**Data on onset of strong absorption, extinction coefficient at 193 nm, median optical transition energy and refractive index at 193 nm for crystals of four elements**

The table lists the onset of strong absorption, extinction coefficient at 193 nm, median optical transition energy and refractive index at 193 nm of 8 crystals of four elements, calculated with TASK in VASP. The crystal structures were relaxed beforehand with HSE06.

| crystal | onset of absorption above 10 per μm (eV) | extinction coefficient at 193 nm | median optical transition energy (eV) | refractive index at 193 nm |
|---|---|---|---|---|
| LaYAl2O6 (P4/mmm) | 5.867 | 0.444 | 10.7 | 2.6 |
| Ba2TaBiO6 (C2/m) | 4.268 | 1.317 | 8.3 | 2.6 |
| AlGaTeS2 (Pmm2) | 3.738 | 1.527 | 7.1 | 2.8 |
| AlGaTeS2 (Imm2) | 3.674 | 1.297 | 7.2 | 2.6 |
| Ti2SnPbO6 (I4mm) | 3.371 | 1.075 | 7.6 | 2.6 |
| CuBSeS (I2_12_12_1) | 3.249 | 0.959 | 6.4 | 2.5 |
| MgBeGe2P4 (I-4) | 2.880 | 2.606 | 5.5 | 2.1 |
| Mg4ZnHgAs4 (P3m1) | 2.254 | 2.616 | 4.6 | 1.8 |

In most cases, the extinction coefficient at 193 nm is lower where the median optical transition energy is higher. Ba2TaBiO6 departs from this trend: its median optical transition energy of 8.3 eV exceeds the 6.4 eV of CuBSeS, yet its extinction coefficient at 193 nm of 1.317 is higher than the 0.959 of CuBSeS.

The 3 crystals that contain oxygen have a mean extinction coefficient at 193 nm of 0.945, the others one of 1.801. Among these crystals, the extinction coefficient at 193 nm of Mg4ZnHgAs4 is highest, at 2.616. That of LaYAl2O6 is lowest, at 0.444. The calculations leave open whether every crystal listed can be made. A number of them have not been realised outside computation.